In the following table, 7 crystals of the CdI2 type are compared by their minimum direct gap and lattice parameter a, as calculated with optB88-vdW in VASP.

```
crystal,minimum direct gap (eV),a (Å)
HfSe2,1.4,3.7629
ZrS2,1.5,3.6763
SiS2,2.0,3.3107
SnSe2,0.6,3.8884
HfS2,1.8,3.6362
ZrSe2,1.0,3.7954
SnS2,1.5,3.7096
```

At 3.8884 Å, SnSe2 has the largest lattice parameter a in the table, and SiS2, at 3.3107 Å, has the smallest. There is a general tendency for the lattice parameter a to be smaller when the minimum direct gap is larger. Separating the 4 crystals that contain sulfur from the rest gives mean lattice parameter a values of 3.5832 Å and 3.8156 Å respectively.